# Computed mean nearest-neighbour distance and surface energy of films with (111) faces

The table below collects the mean nearest-neighbour distance and surface energy of 15 films with (111) faces, all of which were calculated at the EAM level with LAMMPS.

```
crystal     crystal structure    film  mean nearest-neighbour distance (Å)  surface energy (J/m²)
Co3Cu(111)         Cu3Au type   8.2 Å                               2.4927                  1.835
Cu(111)                   fcc   8.4 Å                               2.5391                  1.501
TaCo3(111)         Cu3Au type  10.5 Å                               2.5497                  2.066
Al2Cu(111)       antifluorite   9.9 Å                               2.4437                  1.054
Fe(111)                   bcc   7.4 Å                               2.4495                  1.996
W(111)                    bcc  14.6 Å                               2.6810                  2.963
Au(111)                   fcc  16.5 Å                               2.8123                  1.197
Ni(111)                   fcc  18.0 Å                               2.4792                  1.630
Ru(111)                   fcc  19.8 Å                               2.7150                  2.675
Pt(111)                   fcc   9.0 Å                               2.6819                  1.441
Pd(111)                   fcc   6.8 Å                               2.6951                  1.217
Ta(111)                   bcc   4.8 Å                               2.6316                  2.551
Co(111)                   fcc  10.2 Å                               2.4776                  2.325
Al(111)                   fcc   7.0 Å                               2.8595                  0.871
AlCu3(111)         Cu3Au type   8.5 Å                               2.5457                  1.393
```

Al2Cu(111) has the smallest mean nearest-neighbour distance in the table, 2.4437 Å, whereas that of Al(111), 2.8595 Å, is the largest. Across the table, the surface energy and the mean nearest-neighbour distance appear largely unrelated.